Substitution energy, change in volume per atom and distance to the site's neighbours of point defects in crystals that contain aluminium

The substitution energy, change in volume per atom and distance to the site's neighbours shown here for 11 point defects in crystals that contain aluminium were not measured but calculated, with r2SCAN+D3(BJ) as implemented in the unnamed plane-wave code.

| crystal | crystal structure | defect | substitution energy (eV) | change in volume (%) | mean distance to neighbours (Å) |
|---|---|---|---|---|---|
| AlIn3N4 | Pm | Zn-doped, cell of 32 atoms | 4.256 | 0.9 | 2.076 |
| AlMoB | Cmcm | Cl-doped, cell of 30 atoms | 6.628 | 5.1 | 2.161 |
| Al2O3 | R-3c | Cl-doped, cell of 40 atoms | 10.428 | 5.7 | 2.217 |
| MgAl2O4 | Cmcm | Se-doped, cell of 70 atoms | 8.337 | 3.3 | 2.256 |
| Ga3AlN4 | P3m1 | S-doped, cell of 32 atoms | 2.903 | 4.4 | 2.271 |
| YSc3AlN5 | R3m | C-doped, cell of 30 atoms | 4.428 | 0.8 | 2.334 |
| Al3Ga5Se8 | P3m1 | Si-doped, cell of 64 atoms | 2.421 | -0.3 | 2.416 |
| Al5As2P3 | I-4m2 | Zn-doped, cell of 50 atoms | 1.653 | -0.1 | 2.423 |
| Al2Au | antifluorite | Cu-doped, cell of 48 atoms | 0.866 | -0.8 | 2.485 |
| AlP | NiAs type | Sn-doped, cell of 72 atoms | 1.680 | 1.0 | 2.609 |
| Al3Ru2 | I4/mmm | In-doped, cell of 45 atoms | 1.961 | 1.2 | 2.811 |

A tendency was apparent for the substitution energy to be lower in crystals whose distance to the site's neighbours was larger. This did not hold for Se-doped MgAl2O4 and Zn-doped AlIn3N4. The distance to the site's neighbours of Se-doped MgAl2O4, 2.256 Å, exceeded that of Zn-doped AlIn3N4, 2.076 Å, but the substitution energy of Se-doped MgAl2O4 was higher, at 8.337 eV against 4.256 eV. A mean distance to the site's neighbours of 2.227 Å was found for the 3 crystals that contain nitrogen, and one of 2.422 Å for the rest. The defect energies were calculated for neutral defects, with atoms exchanged against the pure elements.